# Computed density, band gap and volume per atom of crystals that contain nitrogen

The following table presents the density, band gap and volume per atom of 12 crystals that contain nitrogen, as calculated with PBE+D3(BJ) using VASP. The column for mean atomic mass is derived from the composition of each crystal rather than from the calculations.

```
crystal        structure  density (g/cm³)  band gap (eV)  mean atomic mass (u)  volume per atom (Å³)
BH12C3N              R3m              0.9           6.40                  4.29                  7.77
PH12C6SN3            R3m              1.5           4.19                  8.23                  8.87
BN                  Fmm2              2.3           3.61                 12.41                  9.02
BN                  Cmcm              2.3           4.03                 12.41                  9.00
BN                 P-6m2              2.3           4.35                 12.41                  8.88
AlN          zinc blende              3.3           3.32                 20.49                 10.43
HgH4C4N2Cl2         C2/m              3.4           2.31                 27.04                 13.36
AlN             P6_3/mmc              3.5           3.45                 20.49                  9.71
BN           zinc blende              3.5           4.47                 12.41                  5.86
HgC2S2N2            C2/m              3.8           2.20                 45.25                 19.66
GaN          zinc blende              6.0           1.68                 41.87                 11.52
LaTaNO2             Imma              9.3           0.00                 73.17                 13.13
```

- The volume per atom ranges from 5.86 Å³ for BN (zinc blende) to 19.66 Å³ for HgC2S2N2.
- The band gap and the volume per atom vary largely in opposite directions: a larger band gap usually coincides with a smaller volume per atom.
- A counterexample is provided by HgH4C4N2Cl2 and GaN. With a band gap of 2.31 eV, HgH4C4N2Cl2 exceeds the 1.68 eV of GaN in this respect, yet its volume per atom is larger: 13.36 Å³, as opposed to 11.52 Å³ for GaN.
- Taken as a group, the 5 crystals that contain boron reach a mean volume per atom of 8.11 Å³. The mean for the rest of the table is 12.38 Å³.
- In the series BN (zinc blende) 5.86 Å³, AlN (zinc blende) 10.43 Å³, GaN 11.52 Å³, a single element is replaced by the next one down its group of the periodic table, and the volume per atom rises at each step.